Calculated surface energy and mean nearest-neighbour distance of films that contain selenium

Calculated values of surface energy and mean nearest-neighbour distance for 9 films that contain selenium are collected in the table. All calculations used PET-OMat-S and were run in UPET 0.3.1.

```
crystal           crystal structure    film  surface energy (J/m²)  mean nearest-neighbour distance (Å)
LiGaSeS(100)                 Pmn2_1   7.8 Å                  0.222                                2.343
GeSe2(110)                    I-42d  12.9 Å                  0.389                                2.344
GaCuSe2(110)                  I-42d   8.1 Å                  0.325                                2.386
InCuSe2(110)                  I-42d   6.1 Å                  0.308                                2.435
LaBiSe2O(100)                P4/nmm   6.2 Å                  0.566                                2.549
AlInTl2Se4(100)               I-42m   8.0 Å                  0.099                                2.677
BiSb3Te3Se3(010)                 Cm   4.2 Å                  0.138                                2.681
Pb5SeS4(010)                   Immm  11.9 Å                  0.120                                2.770
Pb3TeSeS(010)                  Imm2  12.6 Å                  0.073                                2.891
```

Ordered by mean nearest-neighbour distance, the crystals fall roughly into the reverse order of surface energy. LaBiSe2O(100) is an exception: its mean nearest-neighbour distance is larger than that of LiGaSeS(100) (2.549 Å against 2.343 Å), yet its surface energy is higher (0.566 J/m² against 0.222 J/m²). At the top of the mean nearest-neighbour distance scale stands Pb3TeSeS(010) with 2.891 Å, at the bottom LiGaSeS(100) with 2.343 Å.